## Comparing mean nearest-neighbour distance, minimum direct gap and density across crystals that contain strontium

We calculated the mean nearest-neighbour distance, minimum direct gap and density of 14 crystals that contain strontium with PBE+D4. The calculations were run in CP2K. The results are in the table. We did not calculate the mean atomic mass. It comes directly from the formula of each crystal.

```
crystal	mean atomic mass (u)	mean nearest-neighbour distance (Å)	minimum direct gap (eV)	density (g/cm³)
SrCd2As2 (P-3m1)	92.5	2.825	0.181	5.97
NaSrIn3P4 (P-43m)	64.3	2.664	0.336	3.85
Sr2ZnN2 (I4/mmm)	53.7	2.124	0.778	4.65
SrZnPF (P4/nmm)	50.7	2.481	0.883	4.64
Sr2SeSO2 (Cc)	53.0	2.049	1.082	4.06
SrZnNF (P4/nmm)	46.5	2.296	1.274	5.35
Na4SrSe2F2 (P4/mmm)	41.7	2.526	1.368	2.49
Sr2AlSbO6 (Fm-3m)	42.0	2.102	1.432	5.72
Sr2NCl (R-3m)	56.2	2.744	1.923	4.05
Sr2BrN (R-3m)	67.3	2.786	1.956	4.56
SrH2 (fluorite)	29.9	2.513	2.832	3.05
SrO (NiAs type)	51.8	2.590	3.040	4.97
SrO (rock salt)	51.8	2.599	3.520	4.90
CsSrF3 (cubic perovskite)	55.5	2.616	6.245	4.08
```

Of all the crystals, SrCd2As2 has the largest mean nearest-neighbour distance (2.825 Å). Sr2SeSO2 has the smallest mean nearest-neighbour distance (2.049 Å). Crystals with a larger mean nearest-neighbour distance mostly have a higher mean atomic mass as well. This is a trend, not a strict rule. Na4SrSe2F2 and Sr2SeSO2 go against this trend. The mean nearest-neighbour distance of Na4SrSe2F2 is larger (2.526 Å against 2.049 Å). But its mean atomic mass is lower (41.7 u against 53.0 u).